## Crystals of space group Cmcm compared by minimum direct gap, mean nearest-neighbour distance, Poisson's ratio and formation energy

For 8 crystals of space group Cmcm, the minimum direct gap, mean nearest-neighbour distance, Poisson's ratio and formation energy below were computed with r2SCAN using VASP.

```
crystal  minimum direct gap (eV)  mean nearest-neighbour distance (Å)  Poisson's ratio  formation energy (eV/atom)
CsPbI3                      2.80                                 3.37             0.31                      -1.341
VInO4                       3.54                                 1.78             0.28                      -2.306
ScVO4                       3.42                                 1.77             0.26                      -3.155
LaCN2F                      3.13                                 1.77             0.32                      -1.963
VGaO4                       3.56                                 1.75             0.26                      -2.356
VAlO4                       3.48                                 1.74             0.24                      -2.877
BiCN2F                      1.79                                 1.68             0.26                      -0.585
MgSO4                       6.73                                 1.56             0.21                      -2.153
```

The highest Poisson's ratio belongs to LaCN2F (0.32), the lowest to MgSO4 (0.21). Crystals with a larger mean nearest-neighbour distance mostly have a higher Poisson's ratio as well.

VInO4 goes against this: its mean nearest-neighbour distance is larger than that of LaCN2F (1.78 Å against 1.77 Å), yet its Poisson's ratio is lower (0.28 against 0.32). LaCN2F and VAlO4 have nearly the same mean nearest-neighbour distance (1.77 Å, 1.74 Å) but clearly different Poisson's ratios (0.32, 0.24).